## Calculated change in volume per atom and maximum gap near the Fermi level of point defects in crystals that contain vanadium

Calculated change in volume per atom and maximum gap near the Fermi level are given for 11 point defects in crystals that contain vanadium. The calculations used r2SCAN and were run in the unnamed plane-wave code.

| crystal | crystal structure | defect | change in volume (%) | max. gap near the Fermi level (eV) |
|---|---|---|---|---|
| Na3VO4 | I-42m | Zr-doped, cell of 32 atoms | 3.57 | 4.20 |
| YVO4 | I4_1/a | Ta-doped, cell of 24 atoms | 1.60 | 3.23 |
| ScVO4 | I4_1/a | 25% Pb | 4.94 | 2.40 |
| V2O5 | C2/c | Mo-doped, cell of 42 atoms | 1.17 | 1.48 |
| LuVO4 | I4_1/a | 12.5% Se | 15.40 | 1.44 |
| MgVO2 | C2/m | Sr-doped, cell of 32 atoms | 5.00 | 1.33 |
| MgVO3 | Cmcm | Fe-doped, cell of 40 atoms | 0.16 | 0.89 |
| V3Bi3N8 | Pm | Sn-doped, cell of 28 atoms | 0.70 | 0.88 |
| TaVO5 | P2_1/m | 5% N | 0.25 | 0.69 |
| VCoSi | half-Heusler | Fe-doped, cell of 48 atoms | 0.12 | 0.66 |
| VAg3Te4 | P-43m | Bi-doped, cell of 32 atoms | 0.08 | 0.42 |

The change in volume per atom ranges from 0.08 % for Bi-doped VAg3Te4 to 15.40 % for LuVO4 with 12.5% Se. A larger change in volume per atom mostly goes with a larger maximum gap near the Fermi level in this set. LuVO4 with 12.5% Se and Zr-doped Na3VO4 do not follow this tendency. LuVO4 with 12.5% Se has the larger change in volume per atom (15.40 % against 3.57 %), but its maximum gap near the Fermi level (1.44 eV) is smaller than that of Zr-doped Na3VO4 (4.20 eV).